We calculate the distance to the site's neighbours and substitution energy of 13 point defects in crystals that contain chlorine with MACE-MPA-0 in MACE, and the following table reports the results.

| crystal | crystal structure | defect | mean distance to neighbours (Å) | substitution energy (eV) |
|---|---|---|---|---|
| Li5NCl2 | R-3m | Si-doped, cell of 32 atoms | 2.43 | 3.15 |
| KZn2BCl2O3 | R32 | S-doped, cell of 36 atoms | 2.20 | 3.07 |
| Sr2NCl | R-3m | C-doped, cell of 28 atoms | 2.68 | 3.01 |
| BaSrCl2F2 | Imma | Se-doped, cell of 24 atoms | 3.29 | 2.66 |
| Ac2BrClO2 | P4mm | Se-doped, cell of 24 atoms | 3.72 | 2.02 |
| Na2HCl | C2/m | S-doped, +0.5% biaxial strain in the (10-10) plane, cell of 36 atoms | 2.66 | 1.41 |
| AlH6ClO4 | C2/c | I-doped, cell of 48 atoms | 2.51 | 1.14 |
| ZrNCl | – | I-doped, sheet, cell of 24 atoms | 3.30 | 1.14 |
| Mg2PCl | R3m | Te-doped, cell of 28 atoms | 2.78 | 0.45 |
| Sn2SbCl | R-3m | Br-doped, cell of 28 atoms | 3.25 | 0.18 |
| Cs2SnCl6 | Fm-3m | Al-doped, cell of 36 atoms | 2.37 | −1.23 |
| CrCl3 | – | Mg-doped, sheet, cell of 32 atoms | 2.51 | −1.61 |
| FeCl3 | – | Zr-doped, sheet, cell of 32 atoms | 2.50 | −5.47 |

In this table the distance to the site's neighbours and the substitution energy show no clear relation. Among these crystals, Si-doped Li5NCl2 has the highest substitution energy, 3.15 eV, and Zr-doped FeCl3 the lowest, −5.47 eV. Each defect is neutral, and its energy counts atoms as exchanged with the pure elements.